All values below come from PBEsol calculations in VASP and give the volume per atom and Young's modulus of 9 crystals that contain tin.

| crystal | structure | volume per atom (Å³) | Young's modulus (GPa) |
|---|---|---|---|
| BaSn | Cmcm | 38.06 | 41.96 |
| Sn4S7O | R3m | 21.99 | 74.06 |
| SnF2 | fluorite | 16.23 | 61.21 |
| CaSn3SeS3 | P4/mmm | 24.17 | 79.51 |
| ZnAg2SnS4 | I-42m | 22.24 | 51.72 |
| Nb4Co4SnPb3 | P-43m | 17.60 | 186.01 |
| Cu3Sn | Cu3Au type | 13.85 | 122.69 |
| Hf3TiNi4Sn4 | P-43m | 17.97 | 204.17 |
| SnSiO4 | P-42_1m | 9.92 | 326.07 |

The volume per atom ranges from 9.92 Å³ for SnSiO4 to 38.06 Å³ for BaSn. As a rule, where the volume per atom is larger, the Young's modulus is lower. Not every pair follows the rule. The volume per atom of CaSn3SeS3 is larger than that of SnF2, 24.17 Å³ against 16.23 Å³, yet its Young's modulus, 79.51 GPa, is higher than that of SnF2, 61.21 GPa. Compare also Hf3TiNi4Sn4 with Cu3Sn: the larger volume per atom belongs to Hf3TiNi4Sn4 at 17.97 Å³, against 13.85 Å³ for Cu3Sn, yet Hf3TiNi4Sn4 has the higher Young's modulus, 204.17 GPa against 122.69 GPa.